Minimum optical phonon frequency, elastic constant C12, formation energy and elastic constant C33 of crystals that contain nickel

The table below lists the minimum optical phonon frequency, elastic constant C12, formation energy and elastic constant C33 of 6 crystals that contain nickel, all calculated with PET-OMat-S in UPET.

```
crystal	structure	min. optical phonon at Γ (cm⁻¹)	C12 (GPa)	formation energy (eV/atom)	C33 (GPa)
NiSnAs2	R3m	41	56.7	-0.0192	99
Co8NiRu	P3m1	46	128.0	0.0538	333
Mn3Ga2InNi6	P-3m1	61	111.8	-0.2316	260
Co3Ni2Ir	P-3m1	63	157.4	0.0657	389
Al6NiRu	P-6m2	94	142.3	-0.4320	247
Co2NiCu	R-3m	95	140.1	0.0733	338
```

- Of the crystals in the table, Co3Ni2Ir has the highest elastic constant C33, at 389 GPa, and NiSnAs2 has the lowest elastic constant C33, at 99 GPa.
- Crystals with a higher formation energy mostly have a higher elastic constant C33 as well.
- Not every pair fits. NiSnAs2 has a formation energy of −0.0192 eV/atom and Mn3Ga2InNi6 one of −0.2316 eV/atom, so the formation energy of NiSnAs2 is higher, but the elastic constant C33 of NiSnAs2 is lower: 99 GPa, compared with 260 GPa for Mn3Ga2InNi6.
- The 3 crystals that contain cobalt have a mean elastic constant C33 of 353 GPa, the others one of 202 GPa.